The table below lists the maximum shift of a host atom and maximum gap near the Fermi level of 15 point defects in crystals that contain zinc, all calculated with PBEsol in VASP.

| crystal | crystal structure | defect | max. shift of a host atom (Å) | max. gap near the Fermi level (eV) |
|---|---|---|---|---|
| MgZnCd4Se6 | Cm | Mg interstitial, cell of 37 atoms | 3.1 | 0.6 |
| CdZnS2 | P3m1 | S vacancy (next to 1 Cd and 3 Zn), cell of 31 atoms | 1.0 | 1.3 |
| Zn5HgSe6 | Pm | Se vacancy (site 3 of 6), cell of 23 atoms | 1.0 | 0.8 |
| Zn4CdSe5 | R3m | Se vacancy (site 4 of 5), cell of 29 atoms | 0.7 | 1.0 |
| MgZnTe2 | P3m1 | Te-on-Zn antisite, cell of 36 atoms | 0.4 | 0.8 |
| Zn3CdSn2O8 | Imm2 | O vacancy (next to 1 Cd, 1 Sn and 2 Zn), cell of 27 atoms | 0.4 | 0.7 |
| MgZnO2 | I-42d | O vacancy, +0.75% biaxial strain in the (001) plane, cell of 31 atoms | 0.3 | 1.6 |
| Zn2CdHgS4 | P3m1 | Hg vacancy, cell of 31 atoms | 0.3 | 1.1 |
| Zn3SeS2 | P3m1 | Li interstitial, cell of 37 atoms | 0.2 | 1.3 |
| ZnCdSn2O6 | R3 | Zn-on-Cd antisite, cell of 40 atoms | 0.2 | 1.2 |
| Zn2Al3GaO8 | Cm | Zn vacancy (site 1 of 2), cell of 27 atoms | 0.1 | 2.5 |
| Mg2ZnCdS4 | R3m | Mg-on-Zn antisite, cell of 32 atoms | 0.1 | 2.0 |
| Mg3ZnF8 | Cmmm | Zn-on-Mg antisite (site 1 of 2), cell of 24 atoms | 0.0 | 4.9 |
| Mg5ZnO6 | Cmmm | O vacancy (site 2 of 4), cell of 23 atoms | 0.0 | 1.6 |
| Mg2Zn3O5 | Cm | Mg-on-Zn antisite (site 1 of 3), cell of 30 atoms | 0.0 | 1.7 |

Of the crystals in the table, the Zn-on-Mg antisite in Mg3ZnF8 has the largest maximum gap near the Fermi level, 4.9 eV, and the Mg interstitial in MgZnCd4Se6 the smallest, 0.6 eV. On the whole, the maximum shift of a host atom decreases as the maximum gap near the Fermi level increases. Check the S vacancy in CdZnS2 and the Te-on-Zn antisite in MgZnTe2 for yourself. The S vacancy in CdZnS2 has the larger maximum gap near the Fermi level (1.3 eV, against 0.8 eV for the Te-on-Zn antisite in MgZnTe2), yet its maximum shift of a host atom (1.0 Å) is larger than that of the Te-on-Zn antisite in MgZnTe2 (0.4 Å).